All entries in the table below, the band gap, electron affinity and ionisation energy of 7 films that contain silicon, are results of calculations with PBE+D3(BJ) performed in CP2K. The geometries used here come from an earlier relaxation with PBE.

```
crystal,crystal structure,film,band gap (eV),electron affinity (eV),ionisation energy (eV)
SiO2(110),I-4,6.3 Å,3.4,4.745,8.17
SnSiO4(100),P2_1,13.9 Å,2.6,5.454,8.05
Si3N4(0001),P6_3/m,4.4 Å,1.4,4.678,6.04
MgSiN2(010),Pna2_1,13.0 Å,3.0,2.600,5.61
SiPbC2(11-20),P3m1,3.4 Å,0.8,4.158,4.98
Si3C(11-20),P3m1,6.8 Å,0.2,4.646,4.85
MgSiO3(0001),R-3,4.6 Å,3.5,1.119,4.60
```

There is a general tendency for the electron affinity to be larger where the ionisation energy is higher. A counterexample is provided by MgSiN2(010) and Si3C(11-20). With an ionisation energy of 5.61 eV, MgSiN2(010) lies above Si3C(11-20) at 4.85 eV, but its electron affinity, at 2.600 eV, is smaller than the 4.646 eV found for Si3C(11-20). Of the crystals in the table, SiO2(110) has the highest ionisation energy, at 8.17 eV, and MgSiO3(0001) the lowest, at 4.60 eV. Averaged over the 3 crystals that contain oxygen, the ionisation energy is 6.94 eV, compared with 5.37 eV for the remaining ones.